For 15 crystals that contain tungsten, the density of states near the Fermi level and volume per atom were calculated with rev-vdW-DF2 in VASP and are given in the table. The mean atomic mass is not a calculated result. It follows from the formula.

| crystal | mean atomic mass (u) | DOS within 0.2 eV of the Fermi level (states/eV per atom) | volume per atom (Å³) |
|---|---|---|---|
| RuWP2I2 (P-6m2) | 100.1 | 0.79 | 20.443 |
| TiWCN (R3m) | 64.4 | 0.35 | 10.055 |
| WMoN3F3 (Cm) | 47.4 | 0.39 | 15.641 |
| MnWP2Br2 (P-6m2) | 76.8 | 0.42 | 23.442 |
| ZrWTe2Se2 (P3m1) | 114.7 | 0.44 | 25.026 |
| TaWSe4 (P-6m2) | 113.4 | 0.44 | 21.331 |
| ReWS4 (Cm) | 83.0 | 0.45 | 17.776 |
| NbWSe4 (P-6m2) | 98.8 | 0.47 | 21.241 |
| PtWSe4 (P2/m) | 115.8 | 0.54 | 21.564 |
| ZrWSn2S4 (P-6m2) | 80.1 | 0.31 | 22.093 |
| TaW2Se4S2 (P3m1) | 103.2 | 0.44 | 19.964 |
| TiWO4 (I-4m2) | 49.3 | 0.31 | 10.998 |
| TaWTe2Se2 (P3m1) | 129.7 | 0.54 | 23.677 |
| Ta2WN3 (R32) | 98.0 | 0.37 | 10.609 |
| W2SeS3 (P3m1) | 90.5 | 0.32 | 18.289 |

Where the density of states near the Fermi level is higher, the mean atomic mass is mostly higher too. An exception: WMoN3F3, with density of states near the Fermi level 0.39 states/eV per atom, has a mean atomic mass of 47.4 u, while ZrWSn2S4, with density of states near the Fermi level 0.31 states/eV per atom, has 80.1 u. So WMoN3F3 has the higher density of states near the Fermi level, but its mean atomic mass is lower.